The table lists the band gap, surface energy and ionisation energy of 18 films that contain potassium, calculated with PBEsol in the unnamed code.

```
crystal        crystal structure    film  band gap (eV)  surface energy (J/m²)  ionisation energy (eV)
K4IrO4(100)                 I4/m   7.8 Å           0.23                  0.531                     1.7
KNa2Cl3(010)                Immm  11.8 Å           4.94                  0.124                     6.4
K2Na3Cl5(100)             I4/mmm   8.4 Å           4.35                  0.248                     6.0
KAg2AsO4(100)              I-42m  14.7 Å           0.36                  0.279                     5.2
K2O(110)            antifluorite   4.5 Å           1.01                  0.285                     2.3
KSbO3(10-11)                 R-3   4.5 Å           2.55                  0.579                     5.7
KBiS2(11-20)                R-3m  10.2 Å           1.20                  0.499                     4.4
KNa2SbS4(001)              I-42m   3.9 Å           2.39                  0.203                     6.2
KAgTe(100)                P4/nmm  11.8 Å           0.81                  0.298                     3.6
K2SiF6(110)                Fm-3m  11.4 Å           6.97                  0.182                     8.3
K4ZnP2(11-20)               R-3m  13.9 Å           0.54                  0.329                     2.8
KHgAs(11-20)            P6_3/mmc   4.5 Å           1.10                  0.386                     2.8
KLaHf2O6(100)              I-42m   8.5 Å           3.62                  1.204                     5.9
KNaSe(110)          half-Heusler   7.7 Å           1.77                  0.256                     4.0
K2TiF6(10-10)              P-3m1  19.8 Å           4.96                  0.192                     7.5
KYF4(11-20)                 R-3m   8.1 Å           6.52                  0.393                     7.7
K2PtC2(11-20)              P-3m1   7.6 Å           0.34                  0.428                     2.7
KF(001)                rock salt  15.9 Å           5.37                  0.194                     6.1
```

The ionisation energy ranges from 1.7 eV for K4IrO4(100) to 8.3 eV for K2SiF6(110). Band gap and ionisation energy are positively correlated in this set: crystals whose band gap is larger mostly have a higher ionisation energy. The trend does not hold for KHgAs(11-20) and KAg2AsO4(100). Although the band gap of KHgAs(11-20), 1.10 eV, is larger than that of KAg2AsO4(100), 0.36 eV, the ionisation energy of KHgAs(11-20) (2.8 eV) is lower than that of KAg2AsO4(100) (5.2 eV). Separating the 4 crystals that contain fluorine from the others gives mean ionisation energies of 7.4 eV and 4.3 eV, respectively.